The table below holds the surface energy and mean nearest-neighbour distance for 15 films that contain copper. All values are computed with PET-OMat-S in UPET.

```
crystal          crystal structure    film  surface energy (J/m²)  mean nearest-neighbour distance (Å)
CuCl(11-20)               wurtzite   9.3 Å                 -0.003                                2.252
MnCuSe2(11-20)                R-3m   5.6 Å                  0.542                                2.511
Ga2Cu(001)                  P4/mmm  11.5 Å                  0.770                                2.616
SrCu4As2(10-10)               R-3m   4.9 Å                  0.918                                2.503
Al3Cu(010)                    C2/m   8.4 Å                  0.991                                2.625
MgCuO3(0001)                   R-3   4.6 Å                  1.030                                1.935
ZnCu(110)                CsCl type   4.2 Å                  1.073                                2.578
LuInCu2(110)               Heusler   7.0 Å                  1.164                                2.774
Al2NiCu(110)                P4/mmm  10.2 Å                  1.260                                2.491
MgCu2O3(010)                  Pmmn  19.0 Å                  1.277                                1.953
AlNiCuAg(110)                 P4mm   6.2 Å                  1.285                                2.490
Al4Cu5Ir(010)                 C2/m   4.0 Å                  1.340                                2.458
TiCu2Au(110)                P4/mmm   6.7 Å                  1.352                                2.624
Cu5Ir(100)                    C2/m  18.8 Å                  1.619                                2.556
Ni2CuRu2(001)                 C2/m  16.1 Å                  3.041                                2.496
```

I find the largest mean nearest-neighbour distance for LuInCu2(110) (2.774 Å) and the smallest mean nearest-neighbour distance for MgCuO3(0001) (1.935 Å). Across this table, the surface energy shows no clear dependence on the mean nearest-neighbour distance. AlNiCuAg(110) and Ni2CuRu2(001) show how far apart the surface energy can be at nearly equal mean nearest-neighbour distance: 2.490 Å and 2.496 Å for the mean nearest-neighbour distance, 1.285 J/m² and 3.041 J/m² for the surface energy.